**Data set of shear modulus, minimum optical phonon frequency and maximum zone-centre phonon frequency without LO shift for crystals of 5 elements**

Here you will find calculated values of the shear modulus, minimum optical phonon frequency and maximum zone-centre phonon frequency without LO shift for 19 crystals of 5 elements. The calculations were done with MACE-MPA-0 in MACE 0.3.16.

| crystal | structure | shear modulus (GPa) | min. optical phonon at Γ (cm⁻¹) | max. phonon at Γ, no LO shift (cm⁻¹) |
|---|---|---|---|---|
| NaLiLa2Hf4O12 | P1 | 82.88 | 66.9 | 764.8 |
| CaMg5GeSnO2 | Amm2 | 41.38 | 71.5 | 351.5 |
| Li3InMo2As2O14 | P-1 | 33.57 | 61.8 | 898.5 |
| AlGa2SbAs2N2 | P3m1 | 18.77 | 31.0 | 602.8 |
| Ti2MnAl2FePt2 | P-4m2 | 60.51 | 78.1 | 308.0 |
| ZnCdGePbO6 | R3 | 38.91 | 92.7 | 566.5 |
| La3Y3TaNbSe14 | P1 | 17.19 | 30.6 | 246.8 |
| Ba2Sc4ZrNbO12 | Pm | 59.03 | 70.5 | 648.2 |
| LiLaZrTiO6 | P2/m | 91.85 | -257.3 | 763.7 |
| Ba2LaVCu2O8 | P4/mmm | 55.27 | -338.0 | 591.5 |
| RbLiTaNbO6 | R3m | 36.77 | 77.7 | 870.2 |
| CdCu2SiSeS3 | Cm | 24.29 | 53.1 | 449.4 |
| Ca2MgAs2H4O10 | P-1 | 38.73 | 88.9 | 2978.9 |
| YSc3Ga3In2As9 | P31m | 25.69 | 46.4 | 222.1 |
| LuYTaNbO8 | P2 | 57.68 | 88.8 | 772.5 |
| Sr4TaNbAl2O12 | I4/mmm | 99.07 | -163.6 | 937.9 |
| HfTiSiGeO8 | I-4m2 | 70.44 | 70.2 | 984.3 |
| GaInSiGeO7 | P1 | 55.39 | 106.1 | 1001.1 |
| TaCrWAsP2 | Cm | 104.27 | 79.4 | 310.9 |

Comparing the maximum zone-centre phonon frequency without LO shift with the shear modulus across the table, no clear pattern appears. The shear modulus ranges from 17.19 GPa for La3Y3TaNbSe14 to 104.27 GPa for TaCrWAsP2.

A few of the phonon frequencies below carry a negative sign. This means they are imaginary, so the structure in question is not stable as it stands. Some of these crystals exist only on paper, and calculations of this kind do not show which of them can be made.